# Crystals that contain manganese, volume per atom, density and net spin moment per atom

The table gives volume per atom, density and net spin moment per atom for 16 crystals that contain manganese, calculated with rVV10 in VASP 6.6.1.

| crystal | volume per atom (Å³) | density (g/cm³) | net moment per atom (μB) |
|---|---|---|---|
| MnI2 (C2/m) | 33.7 | 5.065 | 0.00 |
| MnCl2 (R-3m) | 22.6 | 3.082 | 0.00 |
| MnH2O2 (C2/m) | 9.0 | 3.299 | 0.00 |
| Mn2Sb (P4/nmm) | 16.8 | 7.640 | 0.00 |
| TaMnTe2Se2 (P-6m2) | 24.6 | 7.290 | 0.45 |
| Mn3Pt (Cu3Au type) | 12.3 | 12.104 | 0.54 |
| MnCrAl2Cl4O4 (Fmm2) | 15.7 | 3.239 | 0.58 |
| MnAlCl2O2 (Pmm2) | 15.8 | 3.245 | 0.67 |
| VMn (WC type) | 12.6 | 6.982 | 0.72 |
| MnFeH4O4 (P2/m) | 8.7 | 3.406 | 0.90 |
| MnCoNiSi (F-43m) | 11.5 | 7.249 | 1.14 |
| MnCoNiSn (F-43m) | 14.0 | 8.655 | 1.25 |
| MnCoNiPb (F-43m) | 14.9 | 10.564 | 1.30 |
| MnBrN (P-6m2) | 18.9 | 4.366 | 1.33 |
| MnCl2 (P4/mmm) | 28.1 | 2.481 | 1.57 |
| MnCl2 (CdI2 type) | 22.7 | 3.074 | 1.67 |

Split by whether they contain cobalt, the crystals give mean net spin moments per atom of 1.23 μB for the 3 that do and 0.65 μB for the others. No clear link between net spin moment per atom and density appears here.